Outward shift of the neighbours and maximum shift of a host atom of oxygen vacancies

For 18 oxygen vacancies, we calculated outward shift of the neighbours and maximum shift of a host atom with MACE-MPA-0 in MACE 0.3.16. The results are in the table.

| crystal | crystal structure | defect | mean outward shift of neighbours (Å) | max. shift of a host atom (Å) |
|---|---|---|---|---|
| MgSn2O4 | Imma | O vacancy (3-fold site), cell of 27 atoms | 0.0 | 0.596 |
| BaZrO3 | cubic perovskite | O vacancy, cell of 39 atoms | 0.1 | 0.088 |
| ScNbGe2O8 | I-4 | O vacancy (site 2 of 2), cell of 23 atoms | −0.4 | 0.379 |
| Ba2ZrHfO6 | P4/mmm | O vacancy (next to 1 Hf and 1 Zr), cell of 29 atoms | 0.0 | 0.084 |
| SmClO | P4/nmm | O vacancy, cell of 23 atoms | 0.0 | 0.054 |
| ZrNbO4 | P-4m2 | O vacancy (10-fold site), cell of 23 atoms | 0.0 | 0.106 |
| Mg2ZnO3 | C2/m | O vacancy (next to 6 Mg), −1% biaxial strain in the (11-20) plane, cell of 23 atoms | 0.0 | 0.022 |
| Sr3Ti2NbO9 | P4/mmm | O vacancy (site 3 of 4), cell of 29 atoms | 0.0 | 0.106 |
| Sc2O3 | R-3c | O vacancy, cell of 39 atoms | 0.2 | 0.197 |
| BaTiO3 | C222_1 | O vacancy (site 4 of 5), cell of 29 atoms | 0.2 | 0.464 |
| WMoO6 | P4cc | O vacancy (next to 1 W), cell of 31 atoms | 0.5 | 0.474 |
| ZrTiPb2O6 | P4mm | O vacancy (next to 1 Ti), cell of 29 atoms | 0.6 | 0.684 |
| SnO | – | O vacancy, sheet, cell of 35 atoms | 0.1 | 0.333 |
| BaIr2O6 | P-31m | O vacancy, cell of 26 atoms | −0.2 | 0.334 |
| HfTi3O8 | C222 | O vacancy (site 2 of 3), cell of 35 atoms | 0.2 | 0.257 |
| TiO2 | P6_222 | O vacancy, cell of 26 atoms | 0.0 | 0.288 |
| Mg3Zn5O8 | Imm2 | O vacancy (site 4 of 4), cell of 31 atoms | −0.2 | 0.404 |
| NaInO2 | R-3m | O vacancy, cell of 27 atoms | 0.0 | 0.120 |

In this set, the outward shift of the neighbours does not follow the maximum shift of a host atom in any clear way. In maximum shift of a host atom, the O vacancy in Mg2ZnO3 sits at the bottom with 0.022 Å. The O vacancy in ZrTiPb2O6 sits at the top with 0.684 Å.